**Table of maximum atomic spin moment and gap between filled and empty levels for point defects in crystals that contain titanium**

Below are maximum atomic spin moment and gap between filled and empty levels of 9 point defects in crystals that contain titanium, all computed with r2SCAN using the unnamed code. Relaxation of the structures was done earlier with PBEsol.

<table>
<tr><th>crystal</th><th>crystal structure</th><th>defect</th><th>max. spin moment of an atom (μB)</th><th>gap between filled and empty levels (eV)</th></tr>
<tr><td>HfTi3O8</td><td>C222</td><td>V-doped, cell of 36 atoms</td><td>0.776</td><td>0.7</td></tr>
<tr><td>ZrHf2TiO8</td><td>C222</td><td>N-doped, cell of 48 atoms</td><td>0.591</td><td>1.3</td></tr>
<tr><td>ZrHfTi2O8</td><td>Pm</td><td>La-doped, cell of 48 atoms</td><td>0.543</td><td>0.5</td></tr>
<tr><td>Na4TiP2O9</td><td>Cmme</td><td>Mg-doped, cell of 32 atoms</td><td>0.432</td><td>0.0</td></tr>
<tr><td>Ba2ZrTiO6</td><td>P4mm</td><td>As-doped, cell of 40 atoms</td><td>0.323</td><td>0.0</td></tr>
<tr><td>TiO2</td><td>Pbcn</td><td>P-doped, cell of 24 atoms</td><td>0.265</td><td>0.2</td></tr>
<tr><td>BaTiO3</td><td>P4mm</td><td>Ba vacancy, cell of 29 atoms</td><td>0.203</td><td>0.0</td></tr>
<tr><td>HfTiO4</td><td>P2/c</td><td>16.7% Bi</td><td>0.125</td><td>0.4</td></tr>
<tr><td>Ti2Pt2SiGe</td><td>P-4m2</td><td>Ti vacancy (site 1 of 2), −0.75% biaxial strain in the (001) plane, cell of 47 atoms</td><td>0.113</td><td>0.0</td></tr>
</table>

The 4 crystals that contain hafnium have a mean gap between filled and empty levels of 0.7 eV, the others one of 0.0 eV. A larger maximum atomic spin moment mostly goes with a larger gap between filled and empty levels. An exception: Mg-doped Na4TiP2O9 has the larger maximum atomic spin moment (0.432 μB against 0.125 μB for HfTiO4 with 16.7% Bi) but a smaller gap between filled and empty levels (0.0 eV against 0.4 eV).